Calculated values of electron affinity and ionisation energy for 9 films with (001) faces follow. Method: PBEsol. Program: ABINIT 10.8.3.

| crystal | crystal structure | film | electron affinity (eV) | ionisation energy (eV) |
|---|---|---|---|---|
| SrCa2O3(001) | – | 14 Å, Sr at the surface | 1.03 | 3.001 |
| BaO(001) | rock salt | 8.4 Å | 1.09 | 3.160 |
| Li3Ag2F5(001) | – | 10 Å, Ag at the surface | 4.77 | 4.810 |
| CaS(001) | rock salt | 8.5 Å | 2.48 | 4.838 |
| Si(001) | diamond | 9.5 Å, H-capped | 3.88 | 5.057 |
| Hf2SeO3(001) | – | 10 Å, Se at the surface | 4.11 | 6.247 |
| ZrHfO4(001) | P2_1/c | 5.4 Å | 3.19 | 6.768 |
| Hf2SO3(001) | – | 10 Å, S at the surface | 4.26 | 6.886 |
| LiF(001) | rock salt | 10.0 Å | 0.72 | 7.695 |

No clear link between ionisation energy and electron affinity appears here. Similar ionisation energy does not imply similar electron affinity: Li3Ag2F5(001) and CaS(001) have 4.810 eV and 4.838 eV but 4.77 eV and 2.48 eV. The largest electron affinity belongs to Li3Ag2F5(001) (4.77 eV), the smallest electron affinity to LiF(001) (0.72 eV).